The following table contains calculated values of the density of states near the Fermi level and work function for 17 films with (010) faces. The calculations were carried out in VASP 6.6.1 with PBEsol.

```
crystal	crystal structure	film	DOS within 0.2 eV of the Fermi level (states/eV per atom)	work function (eV)
Pt6Te5S(010)	Cm	5.8 Å	0.476	4.65
AlIn3Pt2(010)	Cmmm	6.3 Å	0.502	4.53
AlNi2As(010)	Pmc2_1	11.1 Å	0.512	4.72
TiIrO4(010)	Cmmm	9.7 Å	0.519	5.75
InNi2Sb(010)	Pmn2_1	12.2 Å	0.538	4.15
ZrTaN2(010)	C2/m	7.6 Å	0.556	3.89
TaMo3N4(010)	C2/m	7.2 Å	0.556	4.06
Sc3CoC4(010)	Immm	4.3 Å	0.560	4.24
Mn2AsP(010)	Pmc2_1	17.7 Å	0.597	3.75
TiTaAl4(010)	Amm2	5.8 Å	0.624	4.37
V3Mo3S2O10(010)	–	10 Å, S at the surface	0.708	5.13
HfNiSiGe(010)	P2_1/m	5.5 Å	0.718	4.45
TiPtGe2(010)	Pmc2_1	12.9 Å	0.727	4.88
IrWO4(010)	Cmmm	6.7 Å	0.804	5.58
ScTaPt2(010)	Amm2	4.4 Å	0.918	4.17
W5Mo(010)	Cmmm	6.7 Å	0.935	4.93
TaW2Mo(010)	Cmm2	4.5 Å	1.024	4.68
```

- Of the crystals listed, TiIrO4(010) has the largest work function, at 5.75 eV, and Mn2AsP(010) the smallest, at 3.75 eV.
- In this set of crystals, the density of states near the Fermi level shows no clear dependence on the work function.
- InNi2Sb(010) (work function 4.15 eV, density of states near the Fermi level 0.538 states/eV per atom) and ScTaPt2(010) (work function 4.17 eV, density of states near the Fermi level 0.918 states/eV per atom) agree closely in the first property but not in the second.
- For the 3 crystals that contain oxygen, the mean work function is 5.49 eV. For the remaining crystals it is 4.39 eV.